## Calculated ionisation energy and surface energy of films with (110) faces

Using VASP 6.6.1 with r2SCAN, I calculated the ionisation energy and surface energy of 12 films with (110) faces, and these are the values.

| crystal | crystal structure | film | ionisation energy (eV) | surface energy (J/m²) |
|---|---|---|---|---|
| ScNiSb(110) | half-Heusler | 10.7 Å | 3.886 | 1.5 |
| MgO(110) | rock salt | 10.4 Å | 4.826 | 2.5 |
| Na2Se(110) | antifluorite | 9.7 Å | 4.791 | 0.4 |
| NiAsO4(110) | I4_1md | 13.2 Å | 7.606 | 0.8 |
| YPO4(110) | I4_1/amd | 7.3 Å | 7.636 | 1.1 |
| InSb(110) | zinc blende | 4.6 Å | 5.006 | 0.4 |
| PbTe(110) | rock salt | 9.1 Å | 4.928 | 0.3 |
| ZnO(110) | rock salt | 6.0 Å | 5.332 | 1.7 |
| GeO2(110) | rutile | 15.6 Å | 8.162 | 1.2 |
| GaP(110) | zinc blende | 11.5 Å | 5.552 | 0.9 |
| SnSiO4(110) | C222_1 | 15.3 Å | 8.681 | 0.6 |
| SnPbTe2(110) | P4/mmm | 12.7 Å | 4.318 | 0.2 |

Knowing the ionisation energy of a crystal here says little about its surface energy. MgO(110) has the highest surface energy in the table (2.5 J/m²), and SnPbTe2(110) has the lowest surface energy (0.2 J/m²). The 6 crystals that contain oxygen have a mean surface energy of 1.3 J/m², the others one of 0.6 J/m².